This table gives calculated ionisation energy, band gap and electron affinity for 11 films that contain magnesium. All values come from LDA calculations that we run in CP2K. Before these calculations, we relax the crystal structures with PBE.

```
crystal,crystal structure,film,ionisation energy (eV),band gap (eV),electron affinity (eV)
K2MgMnF6(110),C2/m,9.3 Å,4.03,2.193,1.84
La2MgTiO6(010),P2_1/c,5.7 Å,5.47,3.204,2.26
Mg6Te2SeS3(10-10),P31m,6.4 Å,6.11,2.441,3.67
MgGeN2(010),Pna2_1,6.7 Å,5.74,1.878,3.86
MgZnSeS(11-20),P3m1,12.1 Å,6.11,2.113,3.99
MgCdSe2(11-20),P3m1,6.5 Å,6.13,2.049,4.08
MgPbSeS(11-20),R3m,6.1 Å,4.77,0.623,4.15
MgZnO2(11-20),R-3m,4.6 Å,4.66,0.000,4.60
Mg3Zn4Cd2O9(010),–,"15 Å, Cd at the surface",5.77,0.801,4.97
MgZn2O3(010),–,"15 Å, Zn at the surface",6.51,1.441,5.07
MgCd3O4(010),Cm,7.1 Å,6.20,1.009,5.19
```

The electron affinity ranges from 1.84 eV for K2MgMnF6(110) up to 5.19 eV for MgCd3O4(010). Crystals with a larger band gap tend to have a smaller electron affinity. MgZn2O3(010) does not follow this trend. Its band gap is larger than that of MgPbSeS(11-20) (1.441 eV against 0.623 eV), but its electron affinity is larger (5.07 eV against 4.15 eV). The mean electron affinity is 4.66 eV for the 4 crystals that contain zinc, compared with 3.58 eV for the rest of the table.